Calculated values only: minimum direct gap, density and lattice parameter a of 9 crystals of space group Fm-3m that contain oxygen, obtained with VASP at the PBE level. Mean atomic masses come from the formulas, not from the calculations.

\begin{tabular}{lrrrr}
\hline
crystal & mean atomic mass (u) & minimum direct gap (eV) & density (g/cm³) & a (Å) \\
\hline
Sr2CaWO6 & 50 & 2.85 & 5.66 & 8.3471 \\
YTaGe2O6 & 51 & 1.28 & 5.90 & 8.3197 \\
Ca2MgTeO6 & 33 & 2.58 & 4.46 & 7.8777 \\
NaScZr2O6 & 35 & 0.92 & 4.15 & 8.2180 \\
Sr2MgMoO6 & 39 & 2.13 & 5.13 & 7.9718 \\
NaLuZr2O6 & 48 & 2.20 & 5.68 & 8.2272 \\
Ba2TaAsO6 & 63 & 2.37 & 7.13 & 8.3561 \\
SrTi2SnO6 & 40 & 1.62 & 5.39 & 7.8884 \\
Sr2ZrGeO6 & 44 & 4.18 & 5.64 & 8.0040 \\
\hline
\end{tabular}

Of all entries, Ba2TaAsO6 has the largest lattice parameter a (8.3561 Å) and Ca2MgTeO6 the smallest (7.8777 Å). Broadly, where the lattice parameter a is larger, the mean atomic mass is higher too. Not every pair fits. NaScZr2O6 has 8.2180 Å for the lattice parameter a and SrTi2SnO6 has 7.8884 Å, but the mean atomic mass of NaScZr2O6 (35 u) is lower than that of SrTi2SnO6 (40 u).